The band gaps in this table were calculated for 10 crystals with the cubic perovskite structure with HSE06. The calculations were run in VASP. The crystal structures had been relaxed with PBE before these calculations. The mean atomic mass is taken from the formula of each crystal, not from the calculations.

| crystal | band gap (eV) | mean atomic mass (u) |
|---|---|---|
| CsPbBr3 | 2.41 | 116 |
| CsPbCl3 | 2.91 | 89 |
| KTaSe3 | 0.00 | 91 |
| SrZrO3 | 4.82 | 45 |
| MgTiO3 | 2.98 | 24 |
| LaAlO3 | 4.82 | 43 |
| KTaO3 | 3.43 | 54 |
| CsPbF3 | 4.00 | 79 |
| RbMnF3 | 4.22 | 39 |
| CsPbI3 | 1.99 | 144 |

Taken as a whole, the table shows a tendency for the mean atomic mass to be lower in crystals whose band gap is larger. SrZrO3 goes against this trend. Its band gap is larger than that of MgTiO3, 4.82 eV against 2.98 eV. Yet its mean atomic mass is higher, 45 u against 24 u.

Moving one element down its group gives the series CsPbF3 4.00 eV, CsPbCl3 2.91 eV, CsPbBr3 2.41 eV, CsPbI3 1.99 eV, and along it the band gap drops with each step. Among the 4 crystals that contain oxygen, the band gap averages 4.01 eV, while the others average 2.59 eV.